Computed effective electron mass and band gap of crystals of space group P4/mmm

The table lists the effective electron mass and band gap of 9 crystals of space group P4/mmm, calculated with PBE in FLEUR. We relax all structures with PBEsol before these calculations. The formula alone sets the mean atomic mass, so this column is not a calculated result. As a rule, PBE underestimates band gaps relative to measurement.

\begin{tabular}{lrrr}
\hline
crystal & mean atomic mass (u) & electron mass (mₑ) & band gap (eV) \\
\hline
YBi2O4F & 73.7 & 0.3 & 1.3 \\
YBi2ClO4 & 75.8 & 0.3 & 1.4 \\
BaCaTi2O6 & 36.9 & 0.6 & 1.9 \\
Ca2SeS & 47.8 & 0.4 & 2.1 \\
CaMgS2 & 32.1 & 0.3 & 2.2 \\
YH2F & 27.5 & 0.8 & 2.5 \\
Rb4HCl3 & 56.2 & 0.5 & 3.3 \\
La2AlGaO6 & 47.1 & 0.6 & 3.5 \\
YHF2 & 32.0 & 1.9 & 4.1 \\
\hline
\end{tabular}

In general, where the band gap is larger, the effective electron mass is larger too. One exception is CaMgS2 compared with BaCaTi2O6. Its band gap is larger (2.2 eV against 1.9 eV), while its effective electron mass is smaller (0.3 mₑ against 0.6 mₑ).